I calculated the density of states near the Fermi level, degree of spin polarisation near the Fermi level, Fermi velocity and maximum atomic spin moment of 6 crystals that contain copper with PBEsol, using FLEUR, and collected the results in the following table. Before these calculations, all structures had been relaxed with PBE.

```
crystal  structure  DOS within 0.2 eV of the Fermi level (states/eV per atom)  degree of spin polarisation (%)  mean Fermi velocity (×10⁵ m/s)  max. spin moment of an atom (μB)
Ni3Cu       I4/mmm                                                        1.3                             69.0                           2.095                               0.6
CoCu          R-3m                                                        1.0                             64.6                           3.471                               1.6
Fe2CoCu       P2/m                                                        0.9                             54.0                           2.938                               2.6
FeCuSe2       P3m1                                                        1.0                             36.1                           1.953                               3.1
MnZn2Cu     P4/mmm                                                        0.5                             33.9                           5.231                               2.8
Ti2CoCu     P4/mmm                                                        1.3                              4.2                           2.283                               0.6
```

When the crystals were compared, those with a higher density of states near the Fermi level mostly had a smaller maximum atomic spin moment. An exception to this was FeCuSe2: its density of states near the Fermi level (1.0 states/eV per atom) was higher than that of Fe2CoCu (0.9 states/eV per atom), but its maximum atomic spin moment (3.1 μB) was larger than that of Fe2CoCu (2.6 μB).